### Worked example on scandium-doped crystals: change in volume per atom and substitution energy

For this exercise, the change in volume per atom and substitution energy of 15 scandium-doped crystals were calculated with PET-OMat-S, using UPET, and collected in the table below.

| crystal | crystal structure | defect | change in volume (%) | substitution energy (eV) |
|---|---|---|---|---|
| Zr2AlRh4Pb | R-3m | Sc-doped, cell of 32 atoms | -0.5 | -0.32 |
| Lu2O3 | P-3m1 | Sc-doped, −1.5% biaxial strain in the (0001) plane, cell of 30 atoms | -0.4 | 0.46 |
| ZrHfN2 | P-3m1 | Sc-doped, cell of 32 atoms | -0.3 | -0.24 |
| ZrTiSi4 | F222 | Sc-doped, cell of 36 atoms | -0.2 | 0.41 |
| Ba2ZrSnO6 | P4/mmm | Sc-doped, cell of 30 atoms | 0.2 | 1.04 |
| HfSi2SnO8 | I-4m2 | Sc-doped, cell of 48 atoms | 0.4 | -4.50 |
| HfSiO4 | I4_1/amd | Sc-doped, cell of 36 atoms | 0.5 | 2.50 |
| NbSiC2 | P6_3mc | Sc-doped, cell of 32 atoms | 0.7 | -0.65 |
| Al2GaInO6 | R3 | Sc-doped, cell of 40 atoms | 1.3 | -3.96 |
| ZnS | P6_3mc | Sc-doped, cell of 32 atoms | 1.3 | -1.20 |
| AlN | zinc blende | Sc-doped, cell of 54 atoms | 1.3 | 0.37 |
| Ti | fcc | Sc-doped, cell of 27 atoms | 1.6 | 0.40 |
| Hf2TiVSi4 | Pm | Sc-doped, cell of 32 atoms | 1.8 | -0.94 |
| HfTiO4 | Pmn2_1 | Sc-doped, cell of 24 atoms | 2.3 | 1.42 |
| AlGaAg2O4 | P-3m1 | Sc-doped, cell of 32 atoms | 2.9 | -0.93 |

We found no clear connection between substitution energy and change in volume per atom among these crystals. The defects carried no charge. Their energies assumed that atoms were exchanged with the pure elements.